For 9 films with (010) faces, we worked out the mean nearest-neighbour distance and density of states near the Fermi level. The method was r2SCAN, and the program was the unnamed code. The table shows the values.

```
crystal	crystal structure	film	mean nearest-neighbour distance (Å)	DOS within 0.2 eV of the Fermi level (states/eV per atom)
Pd5PtSi3(010)	Amm2	11.1 Å	2.407	0.262
CoNiSi2(010)	Pmc2_1	17.2 Å	2.242	0.357
Co2NF(010)	C2/m	8.5 Å	1.883	0.474
ZrTa3C4(010)	P2_1/m	4.8 Å	2.167	0.490
Fe6Co5Ni(010)	Cmmm	11.9 Å	2.414	0.532
HfVSi4(010)	Amm2	5.4 Å	2.480	0.638
TiNbSiGe(010)	Cm	7.2 Å	2.582	0.650
NbMo(010)	Cmmm	9.1 Å	2.712	0.901
PtRu2(010)	Immm	9.6 Å	2.613	1.156
```

PtRu2(010) has the highest density of states near the Fermi level in the table, at 1.156 states/eV per atom. Pd5PtSi3(010) has the lowest density of states near the Fermi level, at 0.262 states/eV per atom. There is a trend in the table. Crystals with a larger mean nearest-neighbour distance tend to have a higher density of states near the Fermi level.

Pd5PtSi3(010) and Co2NF(010) go against this trend. The mean nearest-neighbour distance of Pd5PtSi3(010) is larger (2.407 Å against 1.883 Å). But its density of states near the Fermi level is lower (0.262 states/eV per atom against 0.474 states/eV per atom). TiNbSiGe(010) and PtRu2(010) have almost the same mean nearest-neighbour distance, 2.582 Å and 2.613 Å. But their density of states near the Fermi level is clearly different: 0.650 states/eV per atom for TiNbSiGe(010) and 1.156 states/eV per atom for PtRu2(010).